Here are the bulk modulus, minimum optical phonon frequency and longitudinal speed of sound for 9 crystals of space group C2. All values were calculated with PET-MAD-S 1.6, using UPET 0.3.1.

| crystal | bulk modulus (GPa) | min. optical phonon at Γ (cm⁻¹) | longitudinal speed of sound (km/s) |
|---|---|---|---|
| Mg10GaTl | 37.42 | 54 | 4.32 |
| Mg10TlPb | 40.10 | 45 | 4.02 |
| In2Ag2SeS3 | 50.50 | 17 | 3.58 |
| Si5Ge2C3 | 140.38 | 182 | 8.56 |
| Ga4N3F3 | 149.08 | 138 | 6.41 |
| Hf3WSi2 | 154.69 | 84 | 4.80 |
| Si3Ge3N8 | 242.39 | 184 | 9.40 |
| Nb2WCN2 | 270.15 | 209 | 7.12 |
| TaNbN2 | 270.18 | 155 | 6.76 |

Looking down the columns, the crystals with the higher minimum optical phonon frequency usually also have the higher bulk modulus. Mg10GaTl and In2Ag2SeS3 go against this. The minimum optical phonon frequency of Mg10GaTl is higher (54 cm⁻¹ against 17 cm⁻¹), but its bulk modulus is lower than that of In2Ag2SeS3 (37.42 GPa against 50.50 GPa). Si5Ge2C3 and Hf3WSi2 go against the tendency as well: Si5Ge2C3 has the higher minimum optical phonon frequency (182 cm⁻¹ against 84 cm⁻¹), yet its bulk modulus of 140.38 GPa is lower than the 154.69 GPa of Hf3WSi2. Although Si5Ge2C3 and Si3Ge3N8 are close in minimum optical phonon frequency (182 cm⁻¹ against 184 cm⁻¹), their bulk moduli are well apart, at 140.38 GPa and 242.39 GPa.